Density, lattice parameter a and band gap for a set of crystals of space group R-3m that contain bismuth

The table below lists the density, lattice parameter a and band gap of 10 crystals of space group R-3m that contain bismuth, as calculated with LDA in GPAW 26.7.0. It is generally the case that LDA gives band gaps smaller than those measured.

```
crystal  density (g/cm³)  a (Å)  band gap (eV)
Bi                  10.4   4.49            0.0
Al2BiP               6.1   3.68            0.0
TlBiS2               7.9   4.05            0.0
TlBiSe2              8.6   4.20            0.0
GaBi                 9.4   3.40            0.0
AgBiO2               8.3   3.61            0.7
NaBiTe2              6.6   4.39            1.0
RbBiS2               5.5   4.08            1.3
KBiS2                5.1   4.05            1.4
NaBiF4               6.1   4.00            4.4
```

For this set of crystals, knowing the density gives little indication of the lattice parameter a.